# Volume per atom, Debye temperature and Poisson's ratio calculated for crystals that contain scandium

For 15 crystals that contain scandium we have calculated the volume per atom, Debye temperature and Poisson's ratio with MACE-MPA-0, using MACE, and the results are collected in the following table.

| crystal | structure | volume per atom (Å³) | elastic Debye temperature (K) | Poisson's ratio |
|---|---|---|---|---|
| ScN | rock salt | 11.515 | 899.91 | 0.167 |
| YScAsTe | Cm | 25.056 | 310.31 | 0.241 |
| YScIn2N4 | Imma | 13.050 | 541.76 | 0.241 |
| Sc3Al2InN6 | C2/m | 10.899 | 755.71 | 0.248 |
| ScGaN2 | P4/mmm | 10.818 | 673.06 | 0.258 |
| ScGaInAs3 | I4mm | 22.616 | 276.33 | 0.266 |
| ScTaAlGa | Pmm2 | 17.279 | 367.03 | 0.277 |
| Sc2Ni3S2 | R-3m | 15.110 | 387.52 | 0.287 |
| KScHf2O6 | C2/m | 16.150 | 371.74 | 0.294 |
| ScAlGa2N4 | P2/m | 9.922 | 656.06 | 0.296 |
| La2LuScO6 | Pm | 16.551 | 338.47 | 0.296 |
| Sc2Ga5InN8 | P-42m | 12.882 | 473.14 | 0.298 |
| YSc3Ga2N6 | Cm | 13.877 | 434.67 | 0.328 |
| ScZrAg5Hg | Amm2 | 19.317 | 220.75 | 0.332 |
| BaSc2Si2O8 | P-3c1 | 17.126 | 368.89 | 0.333 |

Of all the crystals in the table, ScN has the highest Debye temperature, 899.91 K, and ScZrAg5Hg the lowest, 220.75 K. A larger volume per atom mostly goes together with a lower Debye temperature in this table, although some crystals depart from this. Exceptions exist, and ScN and ScAlGa2N4 provide one. Although ScN has the larger volume per atom of the two, 11.515 Å³ against 9.922 Å³, its Debye temperature of 899.91 K is higher than that of ScAlGa2N4, 656.06 K. The comparison of YScAsTe with ScZrAg5Hg likewise runs against the trend. The volume per atom of YScAsTe is larger (25.056 Å³ versus 19.317 Å³), but its Debye temperature of 310.31 K is higher than the 220.75 K of ScZrAg5Hg. Taking the 7 crystals that contain nitrogen on their own, we find a mean Debye temperature of 633.47 K. For the remaining crystals the mean is 330.13 K.